Calculations with vdW-DF-cx, carried out in VASP 6.6.1, provided the band gap and lattice parameter a of the 6 crystals of the CdI2 type given in the table.

```
crystal  band gap (eV)  a (Å)
SiO2              6.18  2.691
SiS2              1.33  3.278
SiSe2             0.33  3.486
ZrS2              0.68  3.633
PtSe2             0.00  3.772
SnSe2             0.33  3.832
```

In general, a larger band gap is accompanied by a smaller lattice parameter a. One deviation from the trend is found when ZrS2 is compared with SiSe2: with a larger band gap (0.68 eV against 0.33 eV), ZrS2 nevertheless has a lattice parameter a that is larger (3.633 Å against 3.486 Å). A monotonic increase of the lattice parameter a is found down the group in the series SiO2 2.691 Å, SiS2 3.278 Å, SiSe2 3.486 Å. Of the crystals listed, SnSe2 has the largest lattice parameter a (3.832 Å) and SiO2 the smallest lattice parameter a (2.691 Å). A mean lattice parameter a of 3.152 Å is obtained for the 3 crystals that contain silicon, compared with 3.746 Å for the rest.